Below are Fermi velocity and density of states near the Fermi level for 17 crystals that contain ruthenium. The values come from SCAN calculations run in VASP. Structures come from an earlier relaxation with PBEsol. The formula alone gives the mean atomic mass. It is not an output of the calculations.

| crystal | structure | mean atomic mass (u) | mean Fermi velocity (×10⁵ m/s) | DOS within 0.2 eV of the Fermi level (states/eV per atom) |
|---|---|---|---|---|
| NiRu | R-3m | 79.9 | 4.276 | 1.10 |
| RhRu | C2/m | 102.0 | 5.354 | 1.07 |
| NbRu | P4/mmm | 97.0 | 5.039 | 1.05 |
| Ru2N | R-3m | 72.0 | 4.616 | 1.00 |
| CoNiRu | I4mm | 72.9 | 3.762 | 0.97 |
| RhRu | R-3m | 102.0 | 6.576 | 0.92 |
| CoRu3 | Imm2 | 90.5 | 4.338 | 0.89 |
| IrRu | C2/m | 146.6 | 6.823 | 0.84 |
| CoCuRu | P3m1 | 74.5 | 3.837 | 0.79 |
| IrRu | P-3m1 | 146.6 | 5.674 | 0.78 |
| TaAlNiRu | P4mm | 91.9 | 3.575 | 0.78 |
| Co2CuRu | Imm2 | 70.6 | 3.049 | 0.75 |
| PtRu2 | Immm | 132.4 | 5.408 | 0.71 |
| AlNiRuMo | P4mm | 70.7 | 3.874 | 0.70 |
| Fe2CoRu | P4/mmm | 67.9 | 3.185 | 0.65 |
| Ga2CoRu | P4/mmm | 74.9 | 4.309 | 0.48 |
| NbAlRu2 | P4/mmm | 80.5 | 4.591 | 0.29 |

Mean atomic mass and Fermi velocity tend to rise together. A higher mean atomic mass usually comes with a higher Fermi velocity. TaAlNiRu and Ru2N go against this. TaAlNiRu has the higher mean atomic mass (91.9 u against 72.0 u), yet its Fermi velocity is lower: 3.575 ×10⁵ m/s against 4.616 ×10⁵ m/s. The Fermi velocity ranges from 3.049 ×10⁵ m/s for Co2CuRu to 6.823 ×10⁵ m/s for IrRu (C2/m). With mean atomic mass values of 72.0 u and 70.6 u, Ru2N and Co2CuRu are almost alike. In Fermi velocity they are not: 4.616 ×10⁵ m/s against 3.049 ×10⁵ m/s. Mean Fermi velocity: 3.747 ×10⁵ m/s for the 6 crystals that contain cobalt, 5.073 ×10⁵ m/s for the others.